The table covers 13 films with (11-20) faces. For each one it lists the surface energy and mean nearest-neighbour distance, as calculated in UPET 0.3.1 with PET-OMat-S+D3(BJ).

| crystal | crystal structure | film | surface energy (J/m²) | mean nearest-neighbour distance (Å) |
|---|---|---|---|---|
| InSb(11-20) | wurtzite | 4.7 Å | 0.5 | 2.8197 |
| ZnCd3Te2Se2(11-20) | P3m1 | 4.4 Å | 0.3 | 2.5978 |
| MgCdSe2(11-20) | P3m1 | 4.3 Å | 0.5 | 2.5439 |
| GaInAs2(11-20) | P3m1 | 8.3 Å | 0.6 | 2.5042 |
| Zn3Cd2SeS4(11-20) | R3m | 6.0 Å | 0.6 | 2.3672 |
| Zn3CdS4(11-20) | P3m1 | 3.9 Å | 0.5 | 2.2906 |
| Y3AlN4(11-20) | R-3m | 5.0 Å | 2.5 | 2.1685 |
| ZrRuN2(11-20) | R-3m | 5.0 Å | 3.3 | 2.1186 |
| AlGaPN(11-20) | P3m1 | 7.0 Å | 0.7 | 1.9731 |
| Na2PdC2(11-20) | P-3m1 | 4.5 Å | 0.6 | 1.8909 |
| AlGaO3(11-20) | R3c | 9.9 Å | 2.0 | 1.8622 |
| ZnGeN2(11-20) | R3m | 8.0 Å | 1.5 | 1.8576 |
| BeO(11-20) | wurtzite | 8.1 Å | 1.9 | 1.5900 |

As a rule, the crystals with a larger mean nearest-neighbour distance have a lower surface energy, though the rule is not strict. The tendency does not hold everywhere. Take ZrRuN2(11-20) and ZnGeN2(11-20): ZrRuN2(11-20) has the larger mean nearest-neighbour distance, 2.1186 Å against 1.8576 Å, but its surface energy of 3.3 J/m² is higher than the 1.5 J/m² of ZnGeN2(11-20). Look also at Y3AlN4(11-20) and Na2PdC2(11-20). The mean nearest-neighbour distance is larger for Y3AlN4(11-20), with 2.1685 Å against 1.8909 Å for Na2PdC2(11-20). The surface energy of Y3AlN4(11-20), however, is higher: 2.5 J/m² for Y3AlN4(11-20) against 0.6 J/m² for Na2PdC2(11-20). Among the crystals that contain nitrogen, of which there are 4, the surface energy averages 2.0 J/m². The rest of the table averages 0.8 J/m².